**A survey of crystals that contain palladium: computed density, volume per atom and formation energy**

The following table reports calculated values of the density, volume per atom and formation energy for 15 crystals that contain palladium, obtained at the PBE+D3(BJ) level in VASP. Only the mean atomic mass is independent of the calculations, being determined by the formula alone.

```
crystal	mean atomic mass (u)	density (g/cm³)	volume per atom (Å³)	formation energy (eV/atom)
Nb2PdS3O3 (Cm)	48.5	5.12	15.711	-1.39
TaNbPdS6 (Cm)	63.6	5.69	18.553	-0.94
ZrPdWS6 (Cm)	63.8	5.73	18.486	-0.87
Ta2PdSe3S3 (Cm)	89.0	7.38	20.035	-0.81
Ta2PdTeSeS4 (Cm)	89.2	7.30	20.289	-0.79
TiPdMoSe6 (Cm)	80.5	6.64	20.112	-0.60
AlIn2Pd3I2 (I-4m2)	103.7	7.62	22.587	-0.46
PdPtTe2S2 (Pm)	103.5	8.59	19.995	-0.36
PdPtTe2SeS (Pm)	111.3	8.84	20.914	-0.36
AlPd4RuI2 (I4/mmm)	100.9	8.54	19.637	-0.36
PdS2 (Pa-3)	56.8	5.59	16.887	-0.36
In4Pd3Sn (P4mm)	112.2	9.39	19.838	-0.33
PdBi2 (C2/m)	174.8	11.70	24.800	-0.25
PdPtSe2 (C2/m)	114.9	10.01	19.059	-0.22
PdPbBi (I4mm)	174.2	12.06	23.987	-0.22
```

In most of these crystals a higher mean atomic mass is matched by a larger volume per atom, although this holds as a tendency rather than a rule. One pair that goes against it is PdPtSe2 and Ta2PdTeSeS4. Although PdPtSe2 has the higher mean atomic mass, 114.9 u compared with 89.2 u, its volume per atom of 19.059 Å³ is smaller than the 20.289 Å³ of Ta2PdTeSeS4. Those 8 crystals in the table that contain sulfur show a mean volume per atom of 18.859 Å³, the rest one of 21.431 Å³. The volume per atom spans the range from 15.711 Å³ for Nb2PdS3O3 to 24.800 Å³ for PdBi2. Calculations such as these say nothing about whether all of the crystals can be made, and some remain purely hypothetical.